## Data brief: band gap and electron affinity of films with (001) faces

Calculations with PBEsol in GPAW gave the band gap and electron affinity of 10 films with (001) faces, which are listed in the table.

```
crystal	crystal structure	film	band gap (eV)	electron affinity (eV)
NaH(001)	rock salt	9.6 Å	3.19	0.959
CaF2(001)	Pnma	10.4 Å	6.61	1.126
CsBr(001)	rock salt	10.8 Å	4.29	1.388
LuNbO4(001)	P2/c	5.2 Å	3.97	3.372
CaTiO3(001)	Pnma	8.0 Å	2.30	3.850
TaInO4(001)	P2/c	10.3 Å	2.75	4.022
Si(001)	C2/m	17.3 Å, H-capped	0.66	4.159
Sn(001)	diamond	13.1 Å, H-capped	0.31	4.341
TiO2(001)	Pbcn	12.2 Å	2.46	4.442
ZnSb2O6(001)	P4_2/mnm	9.3 Å	0.87	6.490
```

CaF2(001) had the largest band gap, at 6.61 eV, and Sn(001) the smallest, at 0.31 eV. In general, the band gap was smaller where the electron affinity was larger. CsBr(001) (electron affinity 1.388 eV, band gap 4.29 eV) and NaH(001) (electron affinity 0.959 eV, band gap 3.19 eV) did not fit: the crystal with the larger electron affinity had the larger band gap.